### Table of minimum direct gaps for crystals that contain silicon

The minimum direct gaps listed here for 19 crystals that contain silicon are calculated values (HSE06, VASP). The calculations use structures relaxed previously with PBE. The mean atomic mass follows directly from each formula and is not an output of the calculations.

<table>
<tr><th>crystal</th><th>mean atomic mass (u)</th><th>minimum direct gap (eV)</th></tr>
<tr><td>Si3N4 (Fd-3m)</td><td>20</td><td>4.71</td></tr>
<tr><td>MgSiO3 (R-3)</td><td>20</td><td>7.68</td></tr>
<tr><td>MgSiN2 (P3m1)</td><td>20</td><td>2.75</td></tr>
<tr><td>MgAl2SiO6 (P-6m2)</td><td>20</td><td>2.97</td></tr>
<tr><td>ScAlSi2O7 (C2)</td><td>22</td><td>6.54</td></tr>
<tr><td>TiSiO4 (F-43m)</td><td>23</td><td>6.01</td></tr>
<tr><td>Si5GeC6 (P3m1)</td><td>24</td><td>4.15</td></tr>
<tr><td>Mg2Si (antifluorite)</td><td>26</td><td>2.48</td></tr>
<tr><td>TiSi2SnO8 (Pmmm)</td><td>29</td><td>3.00</td></tr>
<tr><td>Si2SnO6 (C222)</td><td>30</td><td>5.00</td></tr>
<tr><td>CrSi2 (P6_222)</td><td>36</td><td>1.60</td></tr>
<tr><td>HfSi2GeO8 (I-4m2)</td><td>36</td><td>2.86</td></tr>
<tr><td>SiGe7Sn2C10 (C2)</td><td>45</td><td>2.21</td></tr>
<tr><td>ZrHf2SiO8 (Cm)</td><td>50</td><td>5.41</td></tr>
<tr><td>Si2Sn (Imm2)</td><td>58</td><td>1.27</td></tr>
<tr><td>SiGe5 (P3m1)</td><td>65</td><td>0.81</td></tr>
<tr><td>Si7Sn5 (P3m1)</td><td>66</td><td>0.35</td></tr>
<tr><td>SiSn (Pmm2)</td><td>73</td><td>0.36</td></tr>
<tr><td>TiPtSi (half-Heusler)</td><td>90</td><td>2.62</td></tr>
</table>

A higher mean atomic mass generally goes with a smaller minimum direct gap here, though not in every case. An exception: ZrHf2SiO8 has a higher mean atomic mass than MgSiN2 (50 u against 20 u), yet its minimum direct gap is larger (5.41 eV against 2.75 eV). MgSiO3 has the largest minimum direct gap in the table (7.68 eV), and Si7Sn5 has the smallest minimum direct gap (0.35 eV).